### On the Fermi velocity, c-axis product of resistivity and mean free path and Drude plasma energy of crystals of space group P3m1

We calculated the Fermi velocity, c-axis product of resistivity and mean free path and Drude plasma energy of 7 crystals of space group P3m1 with PBE, running VASP 6.6.1, and the values are set out in the table below. No calculation was needed for the mean atomic mass, which was obtained from the formula of each crystal.

```
crystal   mean Fermi velocity (×10⁵ m/s)  c-axis product of resistivity and mean free path (×10⁻¹⁶ Ω m²)  mean atomic mass (u)  Drude plasma energy (eV)
NbCrCN                               2.6                                                          19.987                  42.7                     3.581
Ti2AlCu                              2.6                                                          53.001                  46.6                     2.743
CuAgPtIr                             3.0                                                          12.786                 139.7                     5.144
CoPdPt                               3.7                                                          10.194                 120.1                     6.559
FeNiPt                               3.9                                                          11.643                 103.2                     6.408
AlNiRh                               4.4                                                          18.146                  62.9                     5.229
AlNiPt                               4.5                                                          15.408                  93.6                     5.851
```

As a tendency, the Drude plasma energy decreased across the table as the c-axis product of resistivity and mean free path increased. One exception was AlNiRh: its c-axis product of resistivity and mean free path was larger than that of CuAgPtIr (18.146 ×10⁻¹⁶ Ω m² against 12.786 ×10⁻¹⁶ Ω m²), yet its Drude plasma energy, 5.229 eV, was higher than the 5.144 eV of CuAgPtIr. Averaged over the 4 crystals that contain platinum, the c-axis product of resistivity and mean free path came to 12.508 ×10⁻¹⁶ Ω m², against 30.378 ×10⁻¹⁶ Ω m² for the remaining crystals. Of all the crystals listed, Ti2AlCu had the largest c-axis product of resistivity and mean free path and CoPdPt the smallest.